The table lists the minimum direct gaps of 11 crystals of three elements, calculated with G0W0@r2SCAN in VASP. The structures were not relaxed with the method used here but were obtained earlier with r2SCAN. The mean atomic masses are determined by the formulas, not by the calculations.

| crystal | structure | mean atomic mass (u) | minimum direct gap (eV) |
|---|---|---|---|
| ScAsO4 | Cmmm | 30.65 | 3.0 |
| Si3SnO8 | Cmmm | 27.58 | 6.3 |
| Li2SnF6 | P321 | 27.40 | 10.2 |
| ZnCd5Te6 | P3m1 | 116.09 | 1.7 |
| MgZn3S4 | P3m1 | 43.59 | 3.8 |
| BaCN2 | R-3m | 44.34 | 5.7 |
| Li2GeF6 | P321 | 22.28 | 11.7 |
| Ti3GeO8 | Pmmm | 28.69 | 3.0 |
| Si4GeC5 | P3m1 | 24.50 | 4.1 |
| Li2PbF6 | P321 | 37.23 | 6.8 |
| Li2SiF6 | P321 | 17.33 | 13.5 |

Sorted by mean atomic mass, the crystals fall roughly into the reverse order by minimum direct gap. A higher mean atomic mass usually comes with a smaller minimum direct gap. BaCN2 and Ti3GeO8 run against this tendency. Although the mean atomic mass of BaCN2 is higher, 44.34 u as against 28.69 u, its minimum direct gap (5.7 eV) is larger than that of Ti3GeO8 (3.0 eV). Of the crystals in the table, 4 contain fluorine. Their mean minimum direct gap is 10.5 eV, against 3.9 eV for the remaining crystals.